### Crystals that contain phosphorus compared by formation energy and minimum direct gap

Calculations with PBEsol in Quantum ESPRESSO provide the formation energy and minimum direct gap of the 8 crystals that contain phosphorus shown in the table below. Of the quantities listed, only the mean atomic mass is independent of the calculations, since it is fixed by the formula.

```
crystal     structure  formation energy (eV/atom)  mean atomic mass (u)  minimum direct gap (eV)
LiCdPO4          Pnma                       -2.11                  30.6                     3.31
LiPO3            R-3c                       -2.09                  17.2                     4.31
Al5GaP6            Pm                       -0.55                  32.5                     1.46
Al2Ga3AsP4         Cm                       -0.45                  46.2                     1.75
Al2In3P5         Imm2                       -0.35                  55.3                     1.40
GaInP2             Cm                       -0.29                  61.6                     0.99
AlIn3AsP3        P3m1                       -0.26                  67.4                     0.56
AlBSbP           P3m1                       -0.06                  47.6                     1.14
```

The formation energy is highest for AlBSbP, at -0.06 eV/atom, and lowest for LiCdPO4, at -2.11 eV/atom. In general, the formation energy decreases as the minimum direct gap increases, although the correspondence is not strict. LiPO3 departs from this tendency. Its minimum direct gap is larger than that of LiCdPO4 (4.31 eV against 3.31 eV), yet its formation energy is higher (-2.09 eV/atom against -2.11 eV/atom).